Volume per atom and density calculated for crystals that contain calcium

For 9 crystals that contain calcium we have calculated the volume per atom and density with LDA, using VASP 6.6.1, and the results are collected in the following table.

\begin{tabular}{lrr}
\hline
crystal & volume per atom (Å³) & density (g/cm³) \\
\hline
Ca3Mg (P-6m2) & 34.20 & 1.754 \\
SrCa (R-3m) & 42.97 & 2.467 \\
CaMg3 (Cu3Au type) & 25.15 & 1.865 \\
Ca3Be (Cu3Au type) & 28.00 & 1.916 \\
KCaF3 (cubic perovskite) & 16.21 & 2.790 \\
CaZn (rock salt) & 26.18 & 3.344 \\
CaHI (P4/nmm) & 21.68 & 4.289 \\
CaO (NiAs type) & 13.23 & 3.519 \\
NaCa3 (Cu3Au type) & 36.88 & 1.612 \\
\hline
\end{tabular}

The largest volume per atom in the table belongs to SrCa (42.97 Å³), the smallest to CaO (13.23 Å³). The density tends to run against the volume per atom. Crystals whose volume per atom is larger mostly show a lower density, though not in every case. Exceptions exist, and SrCa and Ca3Mg provide one. Although SrCa has the larger volume per atom of the two, 42.97 Å³ against 34.20 Å³, its density of 2.467 g/cm³ is higher than that of Ca3Mg, 1.754 g/cm³. The atoms of SrCa take up more room than those of Ca3Mg, yet SrCa is denser. The explanation is that its atoms are heavier on average, at 63.8 u against 36.1 u, and since density is mean atomic mass over volume per atom, the mass wins.